### Calculated density and volume per atom for crystals of three elements

We ran LDA calculations in SIESTA on 9 crystals of three elements, and the table shows the resulting density and volume per atom. The mean atomic mass is included for reference and is fixed by the formula, not by any calculation.

```
crystal    structure  density (g/cm³)  mean atomic mass (u)  volume per atom (Å³)
KNbO3            R3m             4.79                 36.00                 12.48
TaV7N8          Fmm2             7.87                 40.60                  8.56
Mg2TeS            Cm             3.20                 52.07                 27.04
NaZnAs        P4/nmm             4.77                 54.43                 18.93
Al3Cu4Ru3         Pm             8.54                 63.83                 12.42
In3SbAs2          Cm             5.73                102.68                 29.78
Hf4CN2        I4/mmm            13.79                107.71                 12.97
Cu2AuSn3        C2/m             9.73                113.37                 19.34
Hg3Os4Si3       C2/m            14.51                144.69                 16.56
```

On the whole, the density follows the mean atomic mass: where the mean atomic mass is higher, the density tends to be higher too. One exception to this is Mg2TeS, which has a higher mean atomic mass than KNbO3 (52.07 u against 36.00 u), yet its density of 3.20 g/cm³ is lower than the 4.79 g/cm³ of KNbO3. The comparison between Mg2TeS and KNbO3 shows that heavier atoms do not guarantee a higher density. In Mg2TeS the volume per atom is 27.04 Å³ against 12.48 Å³, which is enough to make it the less dense crystal, as density is mean atomic mass over volume per atom.